## Results for crystals of space group P6_3/mmc: volume per atom, density and formation energy

The table below lists the volume per atom, density and formation energy of 19 crystals of space group P6_3/mmc, calculated with PBEsol in VASP 6.6.1. Note that the mean atomic mass column comes from the chemical formula, not from the calculations.

```
crystal    volume per atom (Å³)  density (g/cm³)  formation energy (eV/atom)  mean atomic mass (u)
Na3As                      24.6             2.42                      -0.401                  36.0
NaBeAs                     18.5             3.20                      -0.373                  35.6
BaVS3                      20.9             4.52                      -1.451                  56.9
SrAlSn                     27.7             4.66                      -0.482                  77.8
Sc2In                      22.3             5.08                      -0.424                  68.2
CrBeN2                      7.0             5.28                      -0.801                  22.3
NbP                        18.9             5.45                      -0.584                  61.9
Zr3AlC2                    15.6             5.74                      -0.810                  54.1
VC                          9.1             5.76                      -0.236                  31.5
InGeP                      20.9             5.80                       0.288                  72.8
TiMnN2                      8.7             6.24                      -1.058                  32.7
Nb2SiS                     15.8             6.46                      -0.620                  61.5
SrIn3                      27.4             6.54                      -0.363                 108.0
Nb2SiAs                    17.1             7.00                      -0.512                  72.2
La3Ag                      28.8             7.55                      -0.020                 131.2
Ti3Bi                      18.0             8.14                      -0.155                  88.1
Hf4AlN3                    13.3            12.19                      -1.609                  97.9
Ag3Au                      16.7            12.91                      -0.035                 130.1
LaIr3SiGe                  17.0            13.29                      -0.810                 136.0
```

On the whole, the density follows the mean atomic mass: where the mean atomic mass is higher, the density is usually higher too. Compare SrAlSn with TiMnN2. The mean atomic mass is 77.8 u for SrAlSn and 32.7 u for TiMnN2, so it is higher for SrAlSn, yet the density of SrAlSn, 4.66 g/cm³, is lower than the 6.24 g/cm³ of TiMnN2. For SrAlSn, the higher mean atomic mass is outweighed by a larger volume per atom, 27.7 Å³ as opposed to 8.7 Å³ for TiMnN2. As density is mean atomic mass over volume per atom, this accounts for SrAlSn being the less dense crystal. La3Ag and Ag3Au have nearly the same mean atomic mass (131.2 u and 130.1 u), but clearly different densities (7.55 g/cm³ and 12.91 g/cm³).